For 8 crystals of space group I4/mmm that contain germanium, we calculated the densities of states near the Fermi level using WC as implemented in GPAW, and the results are collected here. The geometries used here come from earlier relaxations with r2SCAN. The mean atomic mass is not a calculated result but follows directly from the formula.

```
crystal   mean atomic mass (u)  DOS within 0.2 eV of the Fermi level (states/eV per atom)
NaZn2Ge2                    60                                                       0.20
SrZn2Ge2                    73                                                       0.23
CaAg2Ge2                    80                                                       0.30
Zn2Ge2Pb                    97                                                       0.31
CaCu2Ge2                    62                                                       0.31
ScZn2Ge2                    64                                                       0.33
CaCo2Ge2                    61                                                       0.46
CaNi2Ge2                    61                                                       0.61
```

In this set, the density of states near the Fermi level spans 0.20 states/eV per atom (NaZn2Ge2) to 0.61 states/eV per atom (CaNi2Ge2). In this table, the density of states near the Fermi level and the mean atomic mass show no clear relation.